To get a feel for how such data can be read, we start from a table of 13 tin-doped crystals. Their substitution energy, distance to the site's neighbours and maximum atomic spin moment were calculated with PBEsol in VASP.

| crystal | crystal structure | defect | substitution energy (eV) | mean distance to neighbours (Å) | max. spin moment of an atom (μB) |
|---|---|---|---|---|---|
| TaVO5 | P4/nmm | Sn-doped, cell of 28 atoms | 5.5 | 1.928 | 0.069 |
| BPO4 | I-4 | Sn-doped, cell of 30 atoms | 6.1 | 1.942 | 0.137 |
| LiIO3 | P6_3 | Sn-doped, cell of 30 atoms | -0.4 | 2.084 | 0.105 |
| LiTi2InO6 | R3 | Sn-doped, cell of 40 atoms | 1.0 | 2.150 | 0.181 |
| AlN | wurtzite | Sn-doped, cell of 48 atoms | 5.5 | 2.154 | 0.175 |
| Al3GaO6 | R3 | Sn-doped, cell of 40 atoms | 6.5 | 2.170 | 0.312 |
| Sc2AlGaO6 | R3 | Sn-doped, cell of 40 atoms | 5.9 | 2.183 | 0.291 |
| ScAuO2 | R-3m | Sn-doped, cell of 28 atoms | 6.4 | 2.203 | 0.257 |
| LaBiO3 | R3c | Sn-doped, cell of 30 atoms | 0.3 | 2.275 | 0.293 |
| FeCo | CsCl type | Sn-doped, cell of 32 atoms | 0.3 | 2.528 | 2.719 |
| AlFe3 | Fm-3m | Sn-doped, cell of 32 atoms | 1.0 | 2.534 | 2.382 |
| Al2Fe | I4/mmm | Sn-doped, cell of 27 atoms | 1.5 | 2.768 | 0.185 |
| Na3Sb | Cmcm | Sn-doped, −1.2% biaxial strain in the (11-20) plane, cell of 32 atoms | 1.5 | 3.284 | 0.237 |

If we sort the table by maximum atomic spin moment, Sn-doped FeCo comes out on top with 2.719 μB, and Sn-doped TaVO5 sits at the bottom with 0.069 μB. The maximum atomic spin moment and the distance to the site's neighbours generally go up together here: where the maximum atomic spin moment is larger, the distance to the site's neighbours is usually larger too.

We should not expect the rule to hold for every pair. For Sn-doped Al3GaO6 and Sn-doped Al2Fe, the maximum atomic spin moment values are 0.312 μB and 0.185 μB, so Sn-doped Al3GaO6 has the larger one, but the distance to the site's neighbours values are 2.170 Å and 2.768 Å, and the distance to the site's neighbours of Sn-doped Al3GaO6 is smaller. The tendency also fails for Sn-doped LaBiO3 compared with Sn-doped Na3Sb. Here Sn-doped LaBiO3 is the crystal with the larger maximum atomic spin moment (0.293 μB versus 0.237 μB), and still its distance to the site's neighbours is smaller, since it comes to 2.275 Å, whereas Sn-doped Na3Sb has 3.284 Å. Averaged over the 3 crystals that contain iron, the maximum atomic spin moment is 1.762 μB. For all the other crystals, the average is 0.206 μB.